## Formation energy and band gap of crystals that contain bismuth

The table lists the formation energy and band gap of 14 crystals that contain bismuth, calculated with rVV10 in the unnamed plane-wave code. Mean atomic masses are given for reference. They follow from the chemical formulas and are not results of the calculations.

<table>
<tr><th>crystal</th><th>formation energy (eV/atom)</th><th>mean atomic mass (u)</th><th>band gap (eV)</th></tr>
<tr><td>BiTeI (P6_3mc)</td><td>-0.528</td><td>154.5</td><td>1.0</td></tr>
<tr><td>PbBiAsI2 (P-6m2)</td><td>-0.263</td><td>149.0</td><td>0.0</td></tr>
<tr><td>Bi4Sb2Te9 (C2/m)</td><td>-0.187</td><td>148.5</td><td>0.2</td></tr>
<tr><td>Bi3SbTe2Se4 (Cm)</td><td>-0.304</td><td>132.0</td><td>0.2</td></tr>
<tr><td>Ga2GeBi2Te7 (P-3m1)</td><td>-0.154</td><td>126.9</td><td>0.0</td></tr>
<tr><td>Ga2BiI (P3m1)</td><td>-0.158</td><td>118.8</td><td>0.0</td></tr>
<tr><td>Bi2Sb2Te3S3 (Pm)</td><td>-0.256</td><td>114.0</td><td>0.0</td></tr>
<tr><td>In2Bi2Te3S3 (Pm)</td><td>-0.359</td><td>112.7</td><td>0.3</td></tr>
<tr><td>Ga4BiSb3 (I4mm)</td><td>0.033</td><td>106.6</td><td>0.0</td></tr>
<tr><td>Ga2Bi2Te3S3 (Pm)</td><td>-0.301</td><td>103.6</td><td>0.0</td></tr>
<tr><td>BiBrO (P4/nmm)</td><td>-1.376</td><td>101.6</td><td>2.0</td></tr>
<tr><td>Al2Bi2Te3S3 (Pm)</td><td>-0.451</td><td>95.1</td><td>0.4</td></tr>
<tr><td>BiSbS3 (C2/m)</td><td>-0.379</td><td>85.4</td><td>0.6</td></tr>
<tr><td>Al4BiSb3 (I4mm)</td><td>0.022</td><td>85.3</td><td>0.0</td></tr>
</table>

The formation energy ranges from -1.376 eV/atom for BiBrO to 0.033 eV/atom for Ga4BiSb3. There is a tendency for the formation energy to be lower where the band gap is larger. The trend does not hold everywhere. Compared with Ga2Bi2Te3S3, Bi4Sb2Te9 has a larger band gap (0.2 eV against 0.0 eV), but its formation energy is higher (-0.187 eV/atom against -0.301 eV/atom). No steady trend in formation energy appears in Al2Bi2Te3S3 -0.451 eV/atom, Ga2Bi2Te3S3 -0.301 eV/atom, In2Bi2Te3S3 -0.359 eV/atom, even though only one element moves down its group.